For each of 7 point defects in crystals that contain calcium, the workflow calculated the maximum gap near the Fermi level and maximum atomic spin moment with HSE06, using the unnamed plane-wave code. The results are collected in the following table. These calculations start from structures relaxed in a preceding step with PBEsol.

| crystal | crystal structure | defect | max. gap near the Fermi level (eV) | max. spin moment of an atom (μB) |
|---|---|---|---|---|
| CaZnO2 | P3m1 | Cu-doped, cell of 48 atoms | 1.37 | 0.623 |
| Ca4GeN4 | P2_1/c | Al-doped, cell of 36 atoms | 1.70 | 0.310 |
| Ca2GeO4 | P2_1/c | Cl-doped, cell of 28 atoms | 2.26 | 0.137 |
| Ca2Ti2MnO8 | C2/m | F interstitial, cell of 27 atoms | 2.58 | 2.522 |
| SrCaTi2O6 | I-42m | Sr vacancy, cell of 39 atoms | 3.02 | 0.178 |
| Ca3SiO5 | R3m | Ca vacancy (site 1 of 3), cell of 26 atoms | 3.43 | 0.790 |
| SrCaF4 | P4/mmm | Sr vacancy, cell of 47 atoms | 8.36 | 0.227 |

Looking at the maximum atomic spin moment column, the F interstitial in Ca2Ti2MnO8 stands at the top with 2.522 μB, whereas Cl-doped Ca2GeO4, at 0.137 μB, has the smallest maximum atomic spin moment of the table. Sorting the table by maximum gap near the Fermi level does not bring the maximum atomic spin moment into any recognisable order.